## Calculated Poisson's ratio, band gap, longitudinal speed of sound and Young's modulus of crystals of three elements

This table collects 7 crystals of three elements together with their Poisson's ratio, band gap, longitudinal speed of sound and Young's modulus. The values come from calculations with PBEsol+U, run in VASP.

| crystal | Poisson's ratio | band gap (eV) | longitudinal speed of sound (km/s) | Young's modulus (GPa) |
|---|---|---|---|---|
| HgZnTe2 (P-4m2) | 0.33 | 0.2 | 3.170 | 48 |
| Zn2TeSe (P3m1) | 0.30 | 0.8 | 3.970 | 67 |
| ScNiBi (half-Heusler) | 0.26 | 0.0 | 4.454 | 147 |
| ScNiSb (half-Heusler) | 0.25 | 0.0 | 5.478 | 175 |
| FeAsI (Pmn2_1) | 0.19 | 0.6 | 4.777 | 155 |
| FeSbI (Pmn2_1) | 0.19 | 0.3 | 4.327 | 133 |
| FePI (Pmn2_1) | 0.19 | 0.7 | 5.321 | 174 |

For FePI 0.7 eV, FeAsI 0.6 eV, FeSbI 0.3 eV, where one element moves down its group and the rest stays the same, the band gap drops from each crystal to the next. The band gap does not follow the Poisson's ratio in any clear way for these crystals.